### Computed band gap and effective electron mass for crystals that contain magnesium

Using GLLB-SC as implemented in GPAW, we obtain the band gap and effective electron mass of 16 crystals that contain magnesium, shown in the table. Before these calculations, the crystal structures are relaxed with PBE. Only the mean atomic mass derives from the formula itself, not from the calculations.

| crystal | structure | mean atomic mass (u) | band gap (eV) | electron mass (mₑ) |
|---|---|---|---|---|
| MgSnPb4Se4S2 | P2/m | 113 | 0.5 | 0.2 |
| MgHg3SeS3 | Pm | 100 | 0.7 | 0.1 |
| MgGeN2 | P3m1 | 31 | 1.0 | 0.2 |
| MgHg3Sn2Se8 | C2 | 107 | 1.1 | 0.1 |
| MgCd2TeSe2 | P3m1 | 89 | 1.6 | 0.1 |
| MgZnCd2Te4 | I-4 | 103 | 2.0 | 0.1 |
| Mg2Cd2TeSe3 | Pmm2 | 80 | 2.1 | 0.2 |
| MgBeCd2Te4 | Cm | 96 | 2.3 | 0.1 |
| MgZnGeSnN4 | P1 | 42 | 2.4 | 0.2 |
| MgCd3Se2S2 | Cmm2 | 73 | 2.5 | 0.2 |
| MgSiAs2 | Pna2_1 | 51 | 2.5 | 0.4 |
| MgZnCdO3 | P3m1 | 42 | 2.5 | 0.3 |
| MgHgF4 | Cmmm | 50 | 4.6 | 0.7 |
| Mg3Se2S | Imm2 | 44 | 5.1 | 0.3 |
| MgS | rock salt | 28 | 5.4 | 0.4 |
| BaNa2MgPNO8 | P3 | 27 | 7.8 | 0.9 |

The band gap and the effective electron mass follow a common tendency, with a larger band gap generally going with a larger effective electron mass. MgZnCd2Te4 departs from this trend: its band gap is larger than that of MgSnPb4Se4S2 (2.0 eV against 0.5 eV), yet its effective electron mass is smaller (0.1 mₑ against 0.2 mₑ). Separating the 3 crystals that contain tin from the rest gives mean values of band gap of 1.3 eV and 3.1 eV, respectively.